The table below lists the formation energy and density of 9 crystals of three elements, which I calculated with PBE in CP2K. PBE usually gives volumes slightly larger than measured, so the densities here are likely slightly too low.

| crystal | structure | formation energy (eV/atom) | density (g/cm³) |
|---|---|---|---|
| BaTiS3 | cubic perovskite | -1.63 | 4.13 |
| Mn2TeSe | P-4m2 | -0.36 | 4.44 |
| GaIn2As3 | I-4m2 | -0.25 | 5.23 |
| Ta5VN3 | Cm | -0.99 | 14.23 |
| CaZn2Ga2 | P4/nmm | -0.34 | 5.24 |
| SnSiO4 | I4_1/amd | -1.90 | 5.20 |
| Ni2NCl | P4_2 | 0.07 | 4.74 |
| TaSbSe5 | I4mm | 0.04 | 3.43 |
| NaSn2As2 | R-3m | -0.26 | 5.03 |

The density ranges from 3.43 g/cm³ for TaSbSe5 to 14.23 g/cm³ for Ta5VN3. There is no clear tendency linking formation energy and density among these entries.